For 10 crystals that contain titanium, the table gives the mean nearest-neighbour distance, elastic constant C13 and formation energy as calculated with MACE-MPA-0 in MACE.

| crystal | structure | mean nearest-neighbour distance (Å) | C13 (GPa) | formation energy (eV/atom) |
|---|---|---|---|---|
| ScTiO3 | R-3c | 2.025 | 118.8 | -3.16 |
| ZrTi2NbO8 | I-4m2 | 1.862 | 140.9 | -3.01 |
| Ti3NO3 | R-3m | 1.949 | 137.8 | -2.55 |
| Zr3Ti4N7 | R3m | 2.185 | 178.0 | -1.72 |
| Ti3V2CN4 | R-3m | 2.087 | 175.8 | -1.34 |
| Zr2HfTiSe8 | I-42m | 2.599 | 44.3 | -1.01 |
| Zr6TiTe2 | P-62m | 2.864 | 87.6 | -0.45 |
| HfTiV2Si4 | R3m | 2.518 | 100.0 | -0.36 |
| TiNbAsC | P4/mmm | 2.392 | 74.5 | -0.22 |
| TiAg3 | P4/mmm | 2.907 | 83.4 | 0.03 |

For the elastic constant C13, the extremes are Zr3Ti4N7 at 178.0 GPa and Zr2HfTiSe8 at 44.3 GPa. On the whole, the mean nearest-neighbour distance is smaller where the elastic constant C13 is higher. The tendency does not hold for Zr3Ti4N7 and Ti3NO3: Zr3Ti4N7 has the higher elastic constant C13, 178.0 GPa against 137.8 GPa, but a larger mean nearest-neighbour distance, 2.185 Å against 1.949 Å. The 3 crystals that contain nitrogen have a mean elastic constant C13 of 163.9 GPa. For the others, the mean is 92.8 GPa.